For 9 crystals of the Cu3Au type that contain platinum, the minimum optical phonon frequency and lattice parameter a were computed at the PBE level with CP2K 2026.2. The table gives the results.

| crystal | min. optical phonon at Γ (cm⁻¹) | a (Å) |
|---|---|---|
| VPt3 | 110.3 | 3.924 |
| TiPt3 | 101.3 | 3.950 |
| Ag3Pt | 109.3 | 4.100 |
| AgPt3 | 116.6 | 4.001 |
| Cu3Pt | 104.7 | 3.737 |
| InPt3 | 96.7 | 4.053 |
| ZnPt3 | 105.6 | 3.933 |
| PtMo3 | 135.4 | 3.978 |
| Pt3Sn | 83.5 | 4.073 |

Knowing the minimum optical phonon frequency of a crystal here says little about its lattice parameter a. Of all entries, PtMo3 has the highest minimum optical phonon frequency, 135.4 cm⁻¹, and Pt3Sn the lowest, 83.5 cm⁻¹.